Crystals of space group I-42m: band gap, volume per atom and density

We calculated the band gap, volume per atom and density of 13 crystals of space group I-42m with SCAN, using VASP 6.6.1, and collected the results in the table below. The mean atomic mass is not a calculated result. It follows directly from the formula.

| crystal | band gap (eV) | volume per atom (Å³) | mean atomic mass (u) | density (g/cm³) |
|---|---|---|---|---|
| BaNa2SiS4 | 3.35 | 24.36 | 42 | 2.9 |
| BaNa2SiSe4 | 2.67 | 27.88 | 66 | 3.9 |
| Al4Sb3As | 1.30 | 27.60 | 69 | 4.1 |
| BaNa2SiTe4 | 1.39 | 34.92 | 90 | 4.3 |
| SrTiAl2O6 | 1.69 | 9.85 | 29 | 4.8 |
| SiGe2C5 | 1.47 | 9.85 | 29 | 4.9 |
| Al2CuAgTe4 | 0.90 | 28.49 | 92 | 5.4 |
| SrZrAl2O6 | 3.24 | 10.10 | 33 | 5.4 |
| SrAl2SnO6 | 1.39 | 10.26 | 36 | 5.8 |
| In2HgTe4 | 0.69 | 35.14 | 134 | 6.3 |
| ZnBePb2As4 | 0.00 | 24.69 | 99 | 6.6 |
| AlGaIn10N12 | 0.15 | 14.69 | 59 | 6.7 |
| LiZr4CuSb6 | 0.00 | 22.14 | 97 | 7.3 |

Going down the group in the series BaNa2SiS4 3.35 eV, BaNa2SiSe4 2.67 eV, BaNa2SiTe4 1.39 eV, the band gap decreases at every step. Broadly speaking, the crystals whose density is higher are the ones whose band gap is smaller.

The trend does not hold for SrZrAl2O6 and Al4Sb3As. The density is 5.4 g/cm³ for SrZrAl2O6 and 4.1 g/cm³ for Al4Sb3As, while the band gap is 3.24 eV for SrZrAl2O6, which is larger than the 1.30 eV of Al4Sb3As. If we take only the 3 crystals that contain sodium, the mean band gap is 2.47 eV. For the rest it is 1.08 eV.